This entry covers 10 crystals of space group Pmmn. Their band gap and mean nearest-neighbour distance were calculated with LDA, using Quantum ESPRESSO 7.5.

| crystal | band gap (eV) | mean nearest-neighbour distance (Å) |
|---|---|---|
| ZrHfO4 | 4.16 | 2.06 |
| Ti3AlCu2 | 0.00 | 2.57 |
| ZrGeO4 | 1.31 | 1.94 |
| AlNi | 0.00 | 2.44 |
| Ti3Cu2Ag | 0.00 | 2.56 |
| KNO3 | 3.00 | 1.54 |
| Ni3Mo | 0.00 | 2.45 |
| ScInN2 | 1.69 | 2.22 |
| ScAlN2 | 0.75 | 2.06 |
| ZrSiO4 | 2.50 | 1.87 |

The mean band gap is 2.74 eV for the 4 crystals that contain oxygen. It is 0.41 eV for the remaining ones. In this table, the band gap tends to be smaller where the mean nearest-neighbour distance is larger. ZrHfO4 and ZrSiO4 do not fit the tendency. The mean nearest-neighbour distance is 2.06 Å for ZrHfO4 and 1.87 Å for ZrSiO4. The band gap is 4.16 eV for ZrHfO4 and 2.50 eV for ZrSiO4, so the band gap of ZrHfO4 is larger.